The table below lists the volume per atom, formation energy, lattice parameter c and band gap of 15 crystals of space group I4_1md that contain oxygen, as calculated with r2SCAN in the unnamed code.

| crystal | volume per atom (Å³) | formation energy (eV/atom) | c (Å) | band gap (eV) |
|---|---|---|---|---|
| HfSiO4 | 10.19 | -3.139 | 5.98 | 4.0 |
| HfSnO4 | 12.36 | -2.786 | 6.44 | 3.0 |
| HfTiO4 | 11.48 | -3.517 | 6.18 | 2.8 |
| TiSnO4 | 11.27 | -2.552 | 6.18 | 2.2 |
| TaCrO4 | 10.86 | -2.833 | 6.02 | 2.0 |
| GeSnO4 | 10.71 | -1.794 | 6.07 | 1.9 |
| WSiO4 | 9.40 | -2.266 | 6.04 | 0.8 |
| NbVO4 | 11.01 | -2.819 | 6.02 | 0.4 |
| IrRuO4 | 10.50 | -1.079 | 6.27 | 0.0 |
| IrWO4 | 11.07 | -1.522 | 6.34 | 0.0 |
| GaIrO4 | 10.27 | -1.349 | 6.14 | 0.0 |
| WSnO4 | 12.00 | -1.799 | 6.50 | 0.0 |
| AlIrO4 | 9.73 | -1.878 | 5.97 | 0.0 |
| Ti4CO | 12.60 | -1.413 | 6.11 | 0.0 |
| MoSnO4 | 11.77 | -1.918 | 6.41 | 0.0 |

In general, a larger band gap goes together with a lower formation energy in this set, although the relation is not strict. An exception is GeSnO4 compared with MoSnO4: its band gap is larger, 1.9 eV against 0.0 eV, yet its formation energy, -1.794 eV/atom, is higher than the -1.918 eV/atom of MoSnO4. With -1.079 eV/atom, IrRuO4 shows the highest formation energy of the set, while HfTiO4, with -3.517 eV/atom, shows the lowest. For the subset of 3 crystals that contain hafnium, the average formation energy amounts to -3.147 eV/atom, whereas the other crystals give an average of -1.935 eV/atom.